Listed here are the maximum atomic spin moment and gap between filled and empty levels of 9 point defects in crystals that contain oxygen. Each value was computed with PBE in SIESTA 5.4.2. The geometries come from an earlier relaxation with r2SCAN.

```
crystal,crystal structure,defect,max. spin moment of an atom (μB),gap between filled and empty levels (eV)
Ba3Zr2O7,I4/mmm,"O vacancy (site 2 of 3), cell of 23 atoms",0.0,0.000
K2O,antifluorite,"K vacancy, cell of 47 atoms",0.1,0.000
Si3GeO8,C2,"Al-doped, cell of 48 atoms",0.2,0.020
YScSi2O7,C2,"Li interstitial, cell of 34 atoms",0.4,0.000
MgSiO3,R3c,"F-doped, cell of 40 atoms",0.4,0.596
ScInCdO4,R3m,"Cd vacancy, cell of 48 atoms",0.5,0.015
ScAlIn2O6,P-6m2,"N-doped, cell of 30 atoms",0.7,1.458
HfTiO4,P2_1/m,"Ti vacancy, cell of 23 atoms",0.8,0.423
Na2SeO4,Fddd,"Se vacancy, cell of 27 atoms",1.5,2.000
```

In general, the larger the maximum atomic spin moment, the larger the gap between filled and empty levels. An exception is the Li interstitial in YScSi2O7. It has a larger maximum atomic spin moment than Al-doped Si3GeO8 (0.4 μB and 0.2 μB), yet a smaller gap between filled and empty levels (0.000 eV and 0.020 eV).